**How crystals of space group R-3m that contain silicon differ in formation energy and density of states near the Fermi level**

Here are 8 crystals of space group R-3m that contain silicon, with their formation energy and density of states near the Fermi level as calculated with PBE using GPAW 26.7.0. The column for mean atomic mass is the exception here: it is read off the formula, not computed.

| crystal | formation energy (eV/atom) | mean atomic mass (u) | DOS within 0.2 eV of the Fermi level (states/eV per atom) |
|---|---|---|---|
| Ca2Mg3Si | −0.1478 | 30 | 0.7 |
| TaNiSi4 | −0.1986 | 59 | 0.5 |
| PdRuSi4 | −0.2590 | 53 | 0.4 |
| NiRuSi4 | −0.3189 | 45 | 0.3 |
| CoPdSi4 | −0.3347 | 46 | 0.2 |
| HfNiSi4 | −0.3422 | 58 | 0.3 |
| CoNiSi4 | −0.4356 | 38 | 0.2 |
| CoPtSi4 | −0.4410 | 61 | 0.2 |

Where the density of states near the Fermi level is higher, the formation energy is mostly higher too. The tendency has exceptions, among them HfNiSi4 and CoPdSi4. Although the density of states near the Fermi level of HfNiSi4 is higher, at 0.3 states/eV per atom against 0.2 states/eV per atom, its formation energy is lower: −0.3422 eV/atom against −0.3347 eV/atom. On average, the formation energy comes to −0.4038 eV/atom for the 3 crystals that contain cobalt, and to −0.2533 eV/atom for the rest.